# Ionisation energy and band gap of films with (110) faces

The table covers 10 films with (110) faces. Each row gives the ionisation energy and band gap as calculated with PBE0@PBE in GPAW 26.7.0. The crystal structures were relaxed with r2SCAN beforehand, and these calculations use those geometries.

<table>
<tr><th>crystal</th><th>crystal structure</th><th>film</th><th>ionisation energy (eV)</th><th>band gap (eV)</th></tr>
<tr><td>Rb2Se(110)</td><td>antifluorite</td><td>5.7 Å</td><td>4.199</td><td>3.080</td></tr>
<tr><td>SiGe(110)</td><td>zinc blende</td><td>5.9 Å, H-capped</td><td>5.375</td><td>2.818</td></tr>
<tr><td>MgTe(110)</td><td>rock salt</td><td>16.7 Å</td><td>5.592</td><td>1.828</td></tr>
<tr><td>LiSi2N3(110)</td><td>Cmc2_1</td><td>4.6 Å</td><td>6.452</td><td>5.258</td></tr>
<tr><td>GaN(110)</td><td>zinc blende</td><td>9.5 Å</td><td>6.931</td><td>3.439</td></tr>
<tr><td>HfSnS4(110)</td><td>Imma</td><td>7.8 Å</td><td>7.166</td><td>2.520</td></tr>
<tr><td>AgGaS2(110)</td><td>I-42d</td><td>4.1 Å</td><td>7.525</td><td>4.406</td></tr>
<tr><td>Ge2N2O(110)</td><td>Cmc2_1</td><td>9.8 Å</td><td>7.858</td><td>4.226</td></tr>
<tr><td>Li3ICl2(110)</td><td>I4/mmm</td><td>5.5 Å</td><td>7.861</td><td>6.803</td></tr>
<tr><td>SiO2(110)</td><td>C222_1</td><td>4.3 Å</td><td>10.131</td><td>8.263</td></tr>
</table>

Rb2Se(110) sits at the low end with an ionisation energy of 4.199 eV, and SiO2(110) at the high end with 10.131 eV. There is a tendency for the band gap to be larger where the ionisation energy is higher. Compare MgTe(110) with Rb2Se(110): at 5.592 eV against 4.199 eV, the ionisation energy of MgTe(110) is higher, while its band gap of 1.828 eV is smaller than the 3.080 eV of Rb2Se(110). Compare Ge2N2O(110) and Li3ICl2(110): almost equal in ionisation energy (7.858 eV vs. 7.861 eV), yet the band gap differs clearly (4.226 eV vs. 6.803 eV).